### Calculated degree of spin polarisation near the Fermi level and Fermi velocity of crystals of space group P4mm

For 8 crystals of space group P4mm we ran LAK calculations in VASP. The table shows the resulting degree of spin polarisation near the Fermi level and Fermi velocity. Structure relaxation was done beforehand, using PBE.

| crystal | degree of spin polarisation (%) | mean Fermi velocity (×10⁵ m/s) |
|---|---|---|
| Mn2ZnPt | 47.96 | 3.8 |
| MnAlNiAg | 37.04 | 4.0 |
| TiAlCoNi | 32.30 | 4.5 |
| MnGaNiAg | 31.33 | 4.4 |
| TiAlNiCu | 18.79 | 4.2 |
| MnInNiAg | 17.79 | 5.4 |
| FeNiPtW | 3.31 | 3.9 |
| CrFeNiPt | 2.37 | 3.5 |

The highest degree of spin polarisation near the Fermi level in the table belongs to Mn2ZnPt (47.96 %). The lowest degree of spin polarisation near the Fermi level belongs to CrFeNiPt (2.37 %). Knowing the Fermi velocity of one of these crystals tells you little about its degree of spin polarisation near the Fermi level.

Averaged over the 4 crystals that contain manganese, the degree of spin polarisation near the Fermi level is 33.53 %, compared with 14.19 % for the rest. Replacing one element by the next heavier member of its group lowers the degree of spin polarisation near the Fermi level at each step: MnAlNiAg 37.04 %, MnGaNiAg 31.33 %, MnInNiAg 17.79 %.